We calculated the band gaps for 11 crystals that contain lithium, using HSEsol in VASP, and collected the results in the table that follows. Before any of this, the structures had been relaxed with a different method, PBEsol. The mean atomic mass isn't a result of the calculations. It follows directly from the formula.

```
crystal,structure,band gap (eV),mean atomic mass (u)
Li2MgPb,P6_3/mmc,0.00,61.35
LiAuS,P6_3/mmc,0.21,78.66
NaLi2Sb,Heusler,1.27,39.66
SrLi4N2,I4_1/amd,1.90,20.48
KLiTe,P4/nmm,3.26,57.88
Li7AgO4,Cm,3.60,18.37
RbLiO,Pnma,3.84,36.14
Li6HS2Br,C2,4.09,18.67
Li3VO4,Pmn2_1,5.68,16.97
NaLi7O4,Cm,5.89,11.30
LiCl,rock salt,7.78,21.20
```

Of all the crystals here, the band gap is largest for LiCl (7.78 eV) and smallest for Li2MgPb (0.00 eV). On the whole, the higher the mean atomic mass, the smaller the band gap, as a rule rather than without fail.

Compare LiCl with Li7AgO4. The mean atomic mass is higher for LiCl (21.20 u against 18.37 u), but the band gap of LiCl is larger (7.78 eV against 3.60 eV). We see the same kind of exception again with RbLiO and SrLi4N2. Here RbLiO has the higher mean atomic mass, 36.14 u against 20.48 u for SrLi4N2, so you might expect its band gap to follow, but the band gap of RbLiO is larger, at 3.84 eV compared with 1.90 eV. Averaged over the 4 crystals that contain oxygen, the band gap is 4.75 eV. For the remaining ones it is 2.64 eV.